Using UPET 0.3.1 with PET-OMat-S, we calculated the change in volume per atom and distance to the site's neighbours of 10 point defects in crystals that contain yttrium. Here are the numbers.

```
crystal,crystal structure,defect,change in volume (%),mean distance to neighbours (Å)
YP,rock salt,"La-doped, cell of 32 atoms",1.353,2.908
YInN2,Cmmm,6.25% C,0.834,2.401
YCo4Si,P-6m2,16.7% Bi,3.036,2.554
LiYZrHf,P3m1,11.1% Ta,-0.911,3.145
LaYO3,P-3m1,"Hf-doped, cell of 30 atoms",-3.282,2.230
YScGaN3,P3m1,"O-doped, cell of 24 atoms",0.402,2.318
YAgGe,P-62m,"Si-doped, cell of 27 atoms",-0.398,2.898
YScAlN3,P3m1,"Ge-doped, cell of 24 atoms",0.507,2.167
Y2Sc2InN5,I4/mmm,4% C,0.429,2.343
YRu3B2,P6/mmm,16.7% C,-0.548,2.132
```

Of all the crystals listed, YCo4Si with 16.7% Bi has the largest change in volume per atom at 3.036 %, while Hf-doped LaYO3 has the smallest at -3.282 %. The change in volume per atom does not follow the distance to the site's neighbours in any obvious way here.